### Volume per atom, density and formation energy for a set of crystals of space group P31c

Below are the volume per atom, density and formation energy for 6 crystals of space group P31c, calculated with MACE-MPA-0 as implemented in MACE. The mean atomic mass in the table is not a calculated result but follows directly from the formula.

```
crystal  volume per atom (Å³)  density (g/cm³)  mean atomic mass (u)  formation energy (eV/atom)
Ge3As4                   25.3            4.850                    74                        0.11
Sn3N4                    17.3            5.659                    59                        0.24
KAlSnO4                  18.5            3.197                    36                       -2.25
KAlGeO4                  16.1            2.987                    29                       -2.43
KAlSiO4                  15.0            2.494                    23                       -2.95
Si3N4                    10.6            3.127                    20                       -1.16
```

Crystals with a larger volume per atom tend to have a higher mean atomic mass as well, though the trend is not strict. One pair that goes against the trend is KAlSnO4 and Sn3N4. The volume per atom is 18.5 Å³ for KAlSnO4 and 17.3 Å³ for Sn3N4, while the mean atomic mass is 36 u and 59 u, so the mean atomic mass of KAlSnO4 is lower despite its larger volume per atom. The volume per atom is largest for Ge3As4, at 25.3 Å³, and smallest for Si3N4, at 10.6 Å³.